Computed mean nearest-neighbour distance, density of states near the Fermi level and formation energy of crystals of space group P-6m2

Below are mean nearest-neighbour distance, density of states near the Fermi level and formation energy for 16 crystals of space group P-6m2. Every value comes from PBEsol calculations done in ABINIT 10.8.3.

| crystal | mean nearest-neighbour distance (Å) | DOS within 0.2 eV of the Fermi level (states/eV per atom) | formation energy (eV/atom) |
|---|---|---|---|
| HfTiN2 | 2.168 | 0.268 | -1.86 |
| Zr2HfTaN4 | 2.228 | 0.359 | -1.76 |
| HfNbN2 | 2.211 | 0.337 | -1.60 |
| TaNb3N4 | 2.191 | 0.193 | -1.34 |
| HfWN2 | 2.189 | 0.172 | -1.10 |
| TaNbP2 | 2.521 | 0.176 | -1.06 |
| Zr2TaSbN4 | 2.237 | 0.387 | -1.03 |
| TaMoN2 | 2.192 | 0.445 | -0.91 |
| TiAlWC | 2.267 | 0.531 | -0.50 |
| NbAlMoC | 2.295 | 0.419 | -0.41 |
| SrCdSi | 2.856 | 0.427 | -0.35 |
| TiAl2Cu | 2.627 | 0.447 | -0.25 |
| NbCo6W | 2.455 | 0.962 | -0.18 |
| RhRu3 | 2.623 | 0.839 | 0.00 |
| W2SiGe | 2.516 | 0.326 | 0.00 |
| RhMo3 | 2.713 | 0.994 | 0.15 |

At the top of the range sits SrCdSi, with a mean nearest-neighbour distance of 2.856 Å. HfTiN2 is at the bottom with 2.168 Å. On the whole, formation energy and mean nearest-neighbour distance rise together. Where the formation energy is higher, the mean nearest-neighbour distance is mostly larger too. Not every pair follows the tendency. The formation energy of W2SiGe is higher than that of SrCdSi (0.00 eV/atom versus -0.35 eV/atom), while its mean nearest-neighbour distance of 2.516 Å is smaller than the 2.856 Å of SrCdSi. A further pair goes against the trend as well. Compared with Zr2HfTaN4, HfWN2 has the higher formation energy, -1.10 eV/atom against -1.76 eV/atom, but its mean nearest-neighbour distance, at 2.189 Å, is smaller than the 2.228 Å of Zr2HfTaN4.